The table holds calculated volume per atom and density. It covers 7 crystals that contain sulfur. The method is SevenNet-0+D3(BJ), and the program is SevenNet 0.13.0. Mean atomic masses were not calculated by the method. They are taken from the formula. Whether all of these crystals can be made is not shown by these calculations. Some have never been made.

| crystal | structure | volume per atom (Å³) | mean atomic mass (u) | density (g/cm³) |
|---|---|---|---|---|
| W2MoSeS5 | Cm | 17.7 | 78.10 | 7.340 |
| HfS2 | CdI2 type | 21.4 | 80.87 | 6.266 |
| InS | C2/m | 23.2 | 73.44 | 5.256 |
| CuBSeS | I2_12_12_1 | 15.1 | 46.35 | 5.105 |
| SbSCl | Pnma | 24.0 | 63.09 | 4.362 |
| Li3PSe3S | Cm | 20.9 | 40.10 | 3.182 |
| LiScS2 | P3m1 | 20.4 | 29.00 | 2.357 |

The mean atomic masses mostly follow the densities. A crystal with a higher density usually has a higher mean atomic mass. W2MoSeS5 and HfS2 are one exception to this. The density of W2MoSeS5 is higher (7.340 g/cm³ against 6.266 g/cm³). Its mean atomic mass is lower (78.10 u against 80.87 u). Density equals mean atomic mass over volume per atom. The atoms of HfS2 are heavier than those of W2MoSeS5. They also take up more room, at 21.4 Å³ against 17.7 Å³. The volume wins, so HfS2 is the less dense crystal. The density ranges from 2.357 g/cm³ for LiScS2 to 7.340 g/cm³ for W2MoSeS5.